Effective hole mass, effective electron mass and mean nearest-neighbour distance of crystals that contain barium

Below you'll find 9 crystals that contain barium with their effective hole mass, effective electron mass and mean nearest-neighbour distance. These are calculated values. The method was PBEsol, run in ABINIT 10.8.3.

```
crystal,structure,hole mass (mₑ),electron mass (mₑ),mean nearest-neighbour distance (Å)
BaTe,rock salt,0.35,0.337,3.480
BaSe,rock salt,0.43,0.379,3.287
BaS,rock salt,0.52,0.407,3.177
BaMg2BiAs,C2/m,0.16,0.341,2.894
Ba2ZrSnO6,P4/mmm,1.26,0.395,2.241
Ba2NbBiO6,I4/m,0.40,0.560,2.176
BaSrZrTiO6,Pmm2,1.32,0.588,2.135
BaLi2Ta2O7,I4/mmm,1.41,0.419,2.039
Ba2SeSO6,Pm,2.66,0.902,1.850
```

The mean nearest-neighbour distance ranges from 1.850 Å for Ba2SeSO6 to 3.480 Å for BaTe. Crystals with a larger effective electron mass mostly have a smaller mean nearest-neighbour distance. It is a tendency, not a strict rule. Against this, BaSe has a larger effective electron mass than BaMg2BiAs (0.379 mₑ against 0.341 mₑ). Its mean nearest-neighbour distance, 3.287 Å, is larger than that of BaMg2BiAs, 2.894 Å. The series BaS 3.177 Å, BaSe 3.287 Å, BaTe 3.480 Å changes only one element, down the periodic table. The mean nearest-neighbour distance rises throughout.